### Table of maximum atomic spin moment and density of states near the Fermi level for films that contain titanium

This table covers 9 films that contain titanium. Listed are maximum atomic spin moment and density of states near the Fermi level, calculated at the PBE level with FLEUR. The calculations used structures previously relaxed with PBEsol.

```
crystal,crystal structure,film,max. spin moment of an atom (μB),DOS within 0.2 eV of the Fermi level (states/eV per atom)
Ti2Fe3Co5(110),–,"10 Å, Ti at the surface",2.774,0.8
TiFeCo2(110),–,"8 Å, Ti at the surface",2.665,0.7
Ti3Mn3Sn2(0001),–,"8 Å, Ti at the surface",1.823,0.9
TiCo3(111),Cu3Au type,10.2 Å,1.299,1.2
TiAu2(100),I4/mmm,8.5 Å,0.945,0.8
TiTa2(110),–,"14 Å, Ti at the surface",0.621,1.5
Zr3Ti2(0001),–,"13 Å, Ti at the surface",0.591,1.3
TiCu2Au(110),P4/mmm,8.9 Å,0.215,0.9
Ti2W3(110),–,"11 Å, Ti at the surface",0.000,1.3
```

At the top of the density of states near the Fermi level range is TiTa2(110) with 1.5 states/eV per atom. At the bottom is TiFeCo2(110) with 0.7 states/eV per atom. Maximum atomic spin moment generally runs against density of states near the Fermi level: crystals whose density of states near the Fermi level is higher mostly have a smaller maximum atomic spin moment. Ti3Mn3Sn2(0001) and TiAu2(100) run against this tendency. Ti3Mn3Sn2(0001) has the higher density of states near the Fermi level, 0.9 states/eV per atom against 0.8 states/eV per atom, yet its maximum atomic spin moment is larger: 1.823 μB against 0.945 μB. The same deviation appears for TiTa2(110) and TiCu2Au(110). With 1.5 states/eV per atom against 0.9 states/eV per atom, the density of states near the Fermi level of TiTa2(110) is higher. Its maximum atomic spin moment, 0.621 μB, is nevertheless larger than that of TiCu2Au(110), 0.215 μB.